Crystals that contain arsenic compared by bulk modulus, density and mean nearest-neighbour distance

For 10 crystals that contain arsenic, the bulk modulus, density and mean nearest-neighbour distance were calculated with PBEsol in ABINIT 10.8.3, and the results are collected below. The column with the mean atomic mass comes from the formula of each crystal, not from the calculations.

\begin{tabular}{lrrrrr}
\hline
crystal & structure & bulk modulus (GPa) & mean atomic mass (u) & density (g/cm³) & mean nearest-neighbour distance (Å) \\
\hline
In4Sb3As & P-43m & 44.36 & 112.44 & 5.66 & 2.7304 \\
Al3InSb3As & R3m & 54.58 & 79.50 & 4.59 & 2.5878 \\
Ga2SbAs & P-4m2 & 59.21 & 84.03 & 5.46 & 2.5229 \\
AlGaSbAs & Pmm2 & 60.36 & 73.35 & 4.73 & 2.5250 \\
ZnSnAs2 & I-42d & 61.30 & 83.48 & 5.54 & 2.4926 \\
AlAs & zinc blende & 72.26 & 50.95 & 3.70 & 2.4571 \\
Ga2AsP & P-4m2 & 77.03 & 61.34 & 4.77 & 2.3888 \\
Al2GaAsP2 & Cm & 80.82 & 43.43 & 3.41 & 2.3766 \\
Al4AsP3 & R3m & 82.74 & 34.47 & 2.72 & 2.3794 \\
BAs & zinc blende & 140.43 & 42.87 & 5.25 & 2.0650 \\
\hline
\end{tabular}

On the whole, the mean nearest-neighbour distance is smaller where the bulk modulus is higher, although the rule is not strict. Not every pair fits, however. Compared with Ga2SbAs, AlGaSbAs has the higher bulk modulus, 60.36 GPa against 59.21 GPa, and still its mean nearest-neighbour distance of 2.5250 Å is larger than the 2.5229 Å of Ga2SbAs. Averaged over the 4 crystals that contain antimony, the bulk modulus comes to 54.63 GPa. For the remaining crystals the mean is 85.76 GPa. Whether each of these crystals can be made is not something these calculations can decide, and some of them have so far existed only on paper.